Computed maximum atomic spin moments of crystals of space group P4mm that contain nickel

Calculations with CP2K 2026.2 at the PBEsol level supply the maximum atomic spin moments of the 7 crystals of space group P4mm that contain nickel assembled in the table. The column of mean atomic masses derives from the formulas and not from the calculations.

```json
[
  {"crystal": "FeCoNi2", "max. spin moment of an atom (μB)": 2.64, "mean atomic mass (u)": 58},
  {"crystal": "CdFeNiPb", "max. spin moment of an atom (μB)": 2.75, "mean atomic mass (u)": 109},
  {"crystal": "Al3CoNiCu", "max. spin moment of an atom (μB)": 0.45, "mean atomic mass (u)": 44},
  {"crystal": "AlFeCoNi", "max. spin moment of an atom (μB)": 2.83, "mean atomic mass (u)": 50},
  {"crystal": "Al5CoNi3Cu", "max. spin moment of an atom (μB)": 0.43, "mean atomic mass (u)": 43},
  {"crystal": "MnFeNiPt", "max. spin moment of an atom (μB)": 3.78, "mean atomic mass (u)": 91},
  {"crystal": "Fe6CoNi2Pt", "max. spin moment of an atom (μB)": 2.91, "mean atomic mass (u)": 71}
]
```

The maximum atomic spin moment spans the range from 0.43 μB for Al5CoNi3Cu to 3.78 μB for MnFeNiPt. In most of these crystals a higher mean atomic mass is matched by a larger maximum atomic spin moment, although this holds as a tendency rather than a rule. A counterexample is provided by CdFeNiPb, whose mean atomic mass is higher than that of Fe6CoNi2Pt (109 u against 71 u) while its maximum atomic spin moment is smaller (2.75 μB against 2.91 μB). For the 3 crystals that contain aluminium, the mean maximum atomic spin moment comes to 1.24 μB, and for the remaining crystals to 3.02 μB.